Results for crystals that contain oxygen: Young's modulus and Debye temperature

The following table contains the calculated Young's modulus and Debye temperature for 10 crystals that contain oxygen. All values were obtained with r2SCAN+D3(BJ) in VASP.

| crystal | structure | Young's modulus (GPa) | elastic Debye temperature (K) |
|---|---|---|---|
| CaSnO3 | cubic perovskite | 243.7 | 599.26 |
| BaSnO3 | cubic perovskite | 263.9 | 526.31 |
| P2O3 | Fd-3m | 14.0 | 206.58 |
| CaO | rock salt | 206.2 | 687.71 |
| SrSnO3 | cubic perovskite | 262.9 | 568.04 |
| MgO | rock salt | 339.9 | 983.41 |
| BaCaSn2O6 | Fm-3m | 258.5 | 562.60 |
| SrO | rock salt | 153.0 | 449.19 |
| As2O3 | Fd-3m | 27.4 | 219.09 |
| Cu2O | Pn-3m | 10.1 | 107.48 |

A tendency was seen for the Young's modulus to be higher in crystals with a higher Debye temperature. Compared with BaSnO3, CaO had a higher Debye temperature (687.71 K against 526.31 K) but a lower Young's modulus (206.2 GPa against 263.9 GPa), contrary to the trend. Grouping the crystals showed that the 4 that contain tin had an average Young's modulus of 257.2 GPa, while the remaining ones had an average of 125.1 GPa.